For 19 cadmium-doped crystals that contain oxygen, we calculated the change in volume per atom and distance to the site's neighbours with PET-OMat-S+D3(BJ), using UPET. The results are collected in the table that follows.

```
crystal     crystal structure                                                                defect  change in volume (%)  mean distance to neighbours (Å)
BiIO                   P4/nmm                                            Cd-doped, cell of 24 atoms                 -1.48                             2.39
Bi2BrClO2                P4mm                                            Cd-doped, cell of 24 atoms                 -0.26                             2.37
ZnSn2O3                P2_1/m                                            Cd-doped, cell of 24 atoms                 -0.25                             2.30
InBrO                    Pmmn                                            Cd-doped, cell of 24 atoms                  0.26                             2.36
AlInO3                    R3c                                            Cd-doped, cell of 40 atoms                  0.35                             2.34
InCuO2               P6_3/mmc                                            Cd-doped, cell of 32 atoms                  0.72                             2.29
Al3InO6                    R3                                            Cd-doped, cell of 40 atoms                  0.74                             2.29
In2O3                    R-3c                                            Cd-doped, cell of 30 atoms                  0.99                             2.32
NaAlO2                   R-3m  Cd-doped, +1.2% biaxial strain in the (0001) plane, cell of 28 atoms                  1.47                             2.18
GaAgO2                 Pna2_1                                            Cd-doped, cell of 32 atoms                  1.60                             2.18
ZrO2                   P2_1/c                                            Cd-doped, cell of 24 atoms                  1.94                             2.30
NaFeO2                   C2/m                                            Cd-doped, cell of 32 atoms                  2.29                             2.26
Mg4ZnO5                  R-3m                                            Cd-doped, cell of 40 atoms                  2.37                             2.24
MgZnGeSnO6                 R3                                            Cd-doped, cell of 40 atoms                  2.50                             2.28
Zn4GeSnO8               F-43m                                            Cd-doped, cell of 28 atoms                  2.53                             2.26
LiTaO3                    R3c                                            Cd-doped, cell of 40 atoms                  2.59                             2.33
Al3GaO6                    R3                                            Cd-doped, cell of 40 atoms                  2.83                             2.25
LaGaO3                   R-3c                                            Cd-doped, cell of 30 atoms                  4.22                             2.20
Al2Ga2GeO8               C2/m                                            Cd-doped, cell of 26 atoms                  4.50                             2.21
```

There is a general tendency in the table for a larger change in volume per atom to go along with a smaller distance to the site's neighbours. The tendency does not hold everywhere. Compared with Cd-doped NaAlO2, Cd-doped LiTaO3 has a larger change in volume per atom (2.59 % against 1.47 %) but a larger distance to the site's neighbours (2.33 Å against 2.18 Å).

Another case of this kind involves Cd-doped Zn4GeSnO8 and Cd-doped GaAgO2. With a larger change in volume per atom of 2.53 % against 1.60 % for Cd-doped GaAgO2, Cd-doped Zn4GeSnO8 might be expected to follow the tendency, yet its distance to the site's neighbours of 2.26 Å is larger than the 2.18 Å found for Cd-doped GaAgO2. Of all the crystals in the table, Cd-doped Al2Ga2GeO8 has the largest change in volume per atom, at 4.50 %, and Cd-doped BiIO has the smallest, at -1.48 %. If we separate the 4 crystals that contain gallium from the rest, the mean change in volume per atom comes to 3.29 % for that group and 1.12 % for the others.